Survey of density and mean nearest-neighbour distance across crystals that contain ruthenium

This table gives the density and mean nearest-neighbour distance of 15 crystals that contain ruthenium. The values are results of calculations with PBEsol in the unnamed code. The mean atomic mass in the table was not computed. It is fixed by the chemical formula.

```
crystal	density (g/cm³)	mean atomic mass (u)	mean nearest-neighbour distance (Å)
Ta3Ru (Fm-3m)	16.4	161	2.7679
PdRu (WC type)	12.4	104	2.6916
TaRu3 (P6_3/mmc)	14.0	121	2.6905
RuMo (P-3m1)	11.3	99	2.6673
IrRu (P-3m1)	17.8	147	2.6487
PdRu (P-6m2)	12.4	104	2.6481
TiAlCoRu (F-43m)	7.6	59	2.5518
Al4CoNiRu2 (I4/mmm)	7.2	53	2.5199
AlCoCuRu (P4mm)	8.6	63	2.4754
CoNi2RuSi8 (R-3m)	5.2	42	2.3227
Co2Ni2RuSi10 (R3m)	5.2	41	2.2983
Ba2ScRuO6 (Fm-3m)	6.5	52	2.1477
Ba2LaRuO6 (R-3)	6.6	61	2.1467
RuO2 (rutile)	7.2	44	1.9332
RuB2 (Pmmn)	7.7	41	1.9282
```

On the whole, the mean atomic mass is higher where the mean nearest-neighbour distance is larger. This is a tendency, not a law. CoNi2RuSi8 is an exception. Its mean nearest-neighbour distance is larger than that of Ba2LaRuO6 (2.3227 Å against 2.1467 Å). Yet its mean atomic mass, 42 u, is lower than that of Ba2LaRuO6, 61 u.